In this example, 8 crystals that contain sodium are compared. Their volume per atom and band gap were calculated with PBEsol, using VASP 6.6.1. With PBEsol, band gaps usually come out smaller than those found by measurement.

| crystal | volume per atom (Å³) | band gap (eV) |
|---|---|---|
| NaTlSb2S4 (C2/m) | 23.8 | 0.24 |
| NaVS2 (P-3m1) | 17.6 | 0.00 |
| Na3Cr3GeO8 (P2/m) | 10.7 | 1.50 |
| NaLi3ScNbN4 (Pm) | 11.1 | 0.70 |
| Na2CoNiO4 (C2/m) | 9.5 | 0.00 |
| NaCrO2 (C2/m) | 10.0 | 1.44 |
| Na5LiSb2 (P4/mmm) | 25.0 | 0.57 |
| NaZnH3 (cubic perovskite) | 9.6 | 0.00 |

If only the 3 crystals that contain oxygen are considered, a mean band gap of 0.98 eV is obtained, compared with 0.30 eV for the remaining crystals. A clear link between volume per atom and band gap is not apparent in this set of crystals.